Crystals of three elements, calculated minimum optical phonon frequency, bulk modulus and elastic constant C33

This table holds calculated minimum optical phonon frequency, bulk modulus and elastic constant C33 for 10 crystals of three elements. The calculations used r2SCAN+rVV10 and were run in the unnamed code.

```json
[
  {"crystal": "CaBe3O4 (I-42m)", "min. optical phonon at Γ (cm⁻¹)": 263, "bulk modulus (GPa)": 160.3, "C33 (GPa)": 143.54},
  {"crystal": "MgTiO3 (R3c)", "min. optical phonon at Γ (cm⁻¹)": 253, "bulk modulus (GPa)": 181.6, "C33 (GPa)": 287.65},
  {"crystal": "Ca4As2O (I4/mmm)", "min. optical phonon at Γ (cm⁻¹)": 109, "bulk modulus (GPa)": 64.1, "C33 (GPa)": 123.23},
  {"crystal": "Ni2SeS (P-6m2)", "min. optical phonon at Γ (cm⁻¹)": 102, "bulk modulus (GPa)": 139.7, "C33 (GPa)": 194.06},
  {"crystal": "CaPd5Se (P4/mmm)", "min. optical phonon at Γ (cm⁻¹)": 87, "bulk modulus (GPa)": 127.3, "C33 (GPa)": 180.37},
  {"crystal": "NaAgSe (P4/nmm)", "min. optical phonon at Γ (cm⁻¹)": 53, "bulk modulus (GPa)": 43.2, "C33 (GPa)": 71.81},
  {"crystal": "SiSnS4 (P-4m2)", "min. optical phonon at Γ (cm⁻¹)": 42, "bulk modulus (GPa)": 32.5, "C33 (GPa)": 27.88},
  {"crystal": "WMoS4 (P-6m2)", "min. optical phonon at Γ (cm⁻¹)": 28, "bulk modulus (GPa)": 59.0, "C33 (GPa)": 48.57},
  {"crystal": "WMoSe4 (P-6m2)", "min. optical phonon at Γ (cm⁻¹)": 23, "bulk modulus (GPa)": 50.6, "C33 (GPa)": 47.33},
  {"crystal": "WMoTe4 (P-6m2)", "min. optical phonon at Γ (cm⁻¹)": 23, "bulk modulus (GPa)": 39.9, "C33 (GPa)": 43.93}
]
```

Where the bulk modulus is higher, the elastic constant C33 is mostly higher too. The tendency does not hold for CaBe3O4 and Ni2SeS. Here CaBe3O4 has the higher bulk modulus, 160.3 GPa against 139.7 GPa, but a lower elastic constant C33, 143.54 GPa against 194.06 GPa.